**Calculated surface energy and mean nearest-neighbour distance of films that contain antimony**

This table collects the surface energy and mean nearest-neighbour distance of 15 films that contain antimony. Each value was calculated in UPET with PET-OMat-S.

| crystal | crystal structure | film | surface energy (J/m²) | mean nearest-neighbour distance (Å) |
|---|---|---|---|---|
| Ru2Sb2TeS(001) | P2_1 | 12.0 Å | 1.37 | 2.4655 |
| Al3Ga3Sb3As2P(10-10) | P31m | 18.8 Å | 0.42 | 2.4958 |
| Ba3SbN(11-20) | P6_3/mmc | 15.2 Å | 0.32 | 2.8793 |
| HfFe2MoSb2(11-20) | R3m | 6.3 Å | 1.63 | 2.4727 |
| AlInBiSb(11-20) | R3m | 6.9 Å | 0.37 | 2.7607 |
| ZnSiSb2(11-20) | R3m | 4.3 Å | 0.35 | 2.5422 |
| GaIn3Sb4(010) | Cm | 6.9 Å | 0.37 | 2.7835 |
| Ba2AlSb(010) | Amm2 | 5.2 Å | 0.43 | 3.1001 |
| Ca2Sb(100) | I4/mmm | 4.7 Å | 0.44 | 3.1235 |
| CoSbS(100) | Pmn2_1 | 3.6 Å | 0.61 | 2.2541 |
| GaBSbN(11-20) | R3m | 3.5 Å | 0.20 | 1.7385 |
| Y2AlRe2Sb(010) | Amm2 | 6.3 Å | 1.70 | 2.6872 |
| In3SbAs2(11-20) | P3m1 | 4.4 Å | 0.32 | 2.6672 |
| Al2InSb3(010) | Imm2 | 6.7 Å | 0.53 | 2.7193 |
| GaIn2Sb3(010) | Imm2 | 13.5 Å | 0.36 | 2.7672 |

The largest mean nearest-neighbour distance in the table belongs to Ca2Sb(100) (3.1235 Å), the smallest to GaBSbN(11-20) (1.7385 Å). Knowing the surface energy of a crystal in this table gives no clear indication of its mean nearest-neighbour distance.